### Results for crystals that contain silicon: band gaps

For 11 crystals that contain silicon, the table shows band gaps. These are results of LDA+SOC calculations run in VASP 6.6.1. Before these calculations, each structure was relaxed using r2SCAN. Mean atomic mass is taken from the formula rather than calculated.

| crystal | mean atomic mass (u) | band gap (eV) |
|---|---|---|
| Ca2SiGeN4 (I-4) | 30 | 3.69 |
| Mg2SiGeN4 (I-4) | 26 | 3.43 |
| Sr2SiGeN4 (I-4) | 41 | 3.35 |
| Ba2SiGeN4 (I-4) | 54 | 2.24 |
| Cd2SiGeN4 (I-4) | 48 | 1.37 |
| MgSiP2 (I-42d) | 29 | 1.21 |
| SiGe3 (P2_1/m) | 61 | 0.00 |
| SiPbP2 (I-42d) | 74 | 0.00 |
| Pd4Pt2Si3 (Amm2) | 100 | 0.00 |
| PdPtSi (Amm2) | 110 | 0.00 |
| Mn2SiGe (P2_1) | 53 | 0.00 |

Along Mg2SiGeN4 3.43 eV, Ca2SiGeN4 3.69 eV, Sr2SiGeN4 3.35 eV, Ba2SiGeN4 2.24 eV only one element changes, moving down its group. The band gap does not follow a single direction. A higher mean atomic mass tends to go with a smaller band gap, though not in every case. Not every pair follows the tendency. Sr2SiGeN4 has a higher mean atomic mass than MgSiP2 (41 u and 29 u), but its band gap is larger (3.35 eV and 1.21 eV).